### Numerical results for films with (100) faces that contain antimony: surface energy and mean nearest-neighbour distance

This table contains 8 films with (100) faces that contain antimony. For each, the surface energy and mean nearest-neighbour distance were calculated with PET-MAD-S 1.6+D3(BJ) in UPET.

```
crystal           crystal structure   film  surface energy (J/m²)  mean nearest-neighbour distance (Å)
Al4BSb5(100)                   Imm2  8.4 Å                   0.79                                2.498
Ga3In2SbAs4(100)              I-4m2  8.4 Å                   0.68                                2.515
AlGa2Sb2As(100)                Imm2  8.6 Å                   0.76                                2.541
In5SbAs4(100)                 I-4m2  6.6 Å                   0.71                                2.649
Ga2InSb3(100)                  Imm2  4.4 Å                   0.55                                2.650
AlGaInSb3(100)                 Imm2  8.9 Å                   0.66                                2.677
Al2GaIn2Sb5(100)               Imm2  9.1 Å                   0.66                                2.679
AlIn4Sb5(100)                  Imm2  9.1 Å                   0.60                                2.747
```

In most cases, a larger mean nearest-neighbour distance goes with a lower surface energy. The tendency does not hold for Al2GaIn2Sb5(100) compared with Ga2InSb3(100). Although the mean nearest-neighbour distance of Al2GaIn2Sb5(100) is larger, at 2.679 Å against 2.650 Å, its surface energy of 0.66 J/m² is higher than the 0.55 J/m² of Ga2InSb3(100). The mean nearest-neighbour distance is largest for AlIn4Sb5(100), at 2.747 Å, and smallest for Al4BSb5(100), at 2.498 Å.